Results for crystals of space group Pm-3m: volume per atom and density

Calculations with PBEsol in VASP provided the volume per atom and density of 12 crystals of space group Pm-3m, which are listed in the table below.

```
crystal  volume per atom (Å³)  density (g/cm³)
Mo                      17.04             9.35
Mo3N4                   10.32             7.91
Sb                      28.95             6.98
Pb2S3                   26.41             6.42
V                       14.06             6.02
Ca3PbO                  22.18             5.14
Ti                      17.37             4.58
P                       14.23             3.61
Cl                      21.58             2.73
Ca3AsP                  29.35             2.56
CaB6                    10.06             2.47
K                       76.45             0.85
```

Among these crystals, K has the largest volume per atom, at 76.45 Å³, and CaB6 the smallest, at 10.06 Å³. Knowing the volume per atom of a crystal in this table gives no clear indication of its density.

Throughout, density is taken as the mean atomic mass divided by the volume per atom. The conversion from u per Å³ to g/cm³ is a factor of 1.6605. Sb and Ca3AsP have nearly the same volume per atom, 28.95 Å³ and 29.35 Å³, but clearly different values of density, 6.98 g/cm³ and 2.56 g/cm³.